## The density of states near the Fermi level and Young's modulus of crystals of three elements from calculation

For 10 crystals of three elements, the density of states near the Fermi level and Young's modulus listed in the table are results of calculations carried out with the unnamed plane-wave code at the r2SCAN level.

```
crystal,DOS within 0.2 eV of the Fermi level (states/eV per atom),Young's modulus (GPa)
ZrNbC2 (P-3m1),0.316,479
NbAlC2 (P-6m2),0.119,334
Ta2AsP (P-6m2),0.149,308
GaFeCo2 (Heusler),0.402,272
GaNi5P (P4/mmm),0.174,258
ZrAl6W (P4/mmm),0.292,241
TiCu2Mo (Pmmm),1.006,130
SrCu2N2 (P2/m),0.628,127
ThInTe (P4/nmm),0.546,92
LaRuC (P4/nmm),0.854,79
```

On the whole, the Young's modulus and the density of states near the Fermi level move in opposite directions: where the Young's modulus is higher, the density of states near the Fermi level is usually lower. One departure from the trend concerns ZrNbC2 and Ta2AsP. Although the Young's modulus of ZrNbC2 is higher, at 479 GPa compared with 308 GPa, its density of states near the Fermi level is higher, 0.316 states/eV per atom against 0.149 states/eV per atom. The highest density of states near the Fermi level in the set belongs to TiCu2Mo (1.006 states/eV per atom), and the lowest to NbAlC2 (0.119 states/eV per atom).